Here are transverse speed of sound, band gap and Poisson's ratio for 6 crystals that contain germanium. Every value was calculated with PBE, using the unnamed code.

| crystal | transverse speed of sound (km/s) | band gap (eV) | Poisson's ratio |
|---|---|---|---|
| SiGe (Imm2) | 3.82 | 0.56 | 0.2000 |
| Ge3TeS2 (P-3m1) | 2.94 | 0.19 | 0.1964 |
| La3ScGe3 (P-6m2) | 2.18 | 0.00 | 0.2938 |
| Ge3N4 (Fd-3m) | 4.99 | 1.87 | 0.2024 |
| Si4Ge5Pb (I-4m2) | 2.92 | 0.00 | 0.2301 |
| WSiGe (Pmmn) | 3.81 | 0.00 | 0.1804 |

Mostly, the crystals with a larger band gap also show a higher transverse speed of sound. Ge3TeS2 goes against this: its band gap is larger than that of WSiGe (0.19 eV against 0.00 eV), yet its transverse speed of sound is lower, 2.94 km/s against 3.81 km/s.

With PBE, calculated band gaps usually come out below the measured ones.